The following density of states near the Fermi level and net spin moment per atom of 11 films with (10-10) faces come from calculations I ran in SIESTA with LDA. The crystal structures were relaxed beforehand with PBE.

| crystal | crystal structure | film | DOS within 0.2 eV of the Fermi level (states/eV per atom) | net moment per atom (μB) |
|---|---|---|---|---|
| NiPd5(10-10) | P-3m1 | 9.6 Å | 2.026 | 0.30 |
| MnFeTe2(10-10) | P-3m1 | 3.6 Å | 1.333 | 1.58 |
| CoAg(10-10) | R-3m | 6.3 Å | 1.295 | 0.87 |
| FeTe(10-10) | NiAs type | 10.7 Å | 1.245 | 1.06 |
| FeNi(10-10) | R-3m | 5.8 Å | 1.202 | 1.74 |
| Ti2Nb4C3(10-10) | – | 8 Å, Ti at the surface | 0.993 | 0.00 |
| Ta4V2C3(10-10) | – | 8 Å, V at the surface | 0.833 | 0.26 |
| Fe2Si(10-10) | P-3m1 | 13.6 Å | 0.775 | 0.91 |
| FeGe(10-10) | P6/mmm | 14.3 Å | 0.770 | 0.76 |
| MnTe(10-10) | NiAs type | 14.6 Å | 0.747 | 2.04 |
| MnZnTe2(10-10) | P-3m1 | 10.7 Å | 0.440 | 1.17 |

Of all entries, NiPd5(10-10) shows the highest density of states near the Fermi level (2.026 states/eV per atom) and MnZnTe2(10-10) the lowest (0.440 states/eV per atom). The density of states near the Fermi level and the net spin moment per atom do not follow each other in any clear way here.